**Notes on electron affinity and band gap of films that contain oxygen**

For 12 films that contain oxygen I calculated the electron affinity and band gap with PBE, using GPAW with local orbitals. The results are in the table. I did not relax the structures with the method used for these numbers. They were relaxed with PBEsol first.

```
crystal         crystal structure                   film  electron affinity (eV)  band gap (eV)
SiO2(001)                       –  9 Å, O at the surface                    3.79           4.01
GeO2(100)                P4_12_12                  9.9 Å                    4.76           3.29
Ta2O5(110)                   Cmmm                 11.1 Å                    4.33           2.20
Ga2O3(10-11)                 R-3c                  8.3 Å                    5.41           1.94
In2O3(0001)                  R-3c                  9.7 Å                    5.17           1.48
ZrHfO4(010)                  Pmmn                  3.6 Å                    2.68           3.53
SiGeO4(100)                Pmn2_1                  4.2 Å                    6.62           0.33
TiO2(001)                I4_1/amd                 11.9 Å                    4.86           1.30
CaTiO3(001)                  Pnma                  5.3 Å                    3.00           3.03
SnSiO4(010)                  Cmmm                  6.4 Å                    5.73           1.62
Sc2TiSiO7(010)                 Cm                 13.0 Å                    2.52           3.72
HfTiO4(100)                    C2                  9.7 Å                    4.66           2.99
```

Of all entries, SiGeO4(100) comes out with the largest electron affinity (6.62 eV). The smallest electron affinity is that of Sc2TiSiO7(010), at 2.52 eV. Sorting by band gap roughly reverses the order by electron affinity, since larger band gaps tend to come with smaller electron affinities. I note SiO2(001) against ZrHfO4(010) as an exception: the band gap is 4.01 eV vs. 3.53 eV, so the band gap of SiO2(001) is larger, while its electron affinity, 3.79 eV, is larger than the 2.68 eV I get for ZrHfO4(010).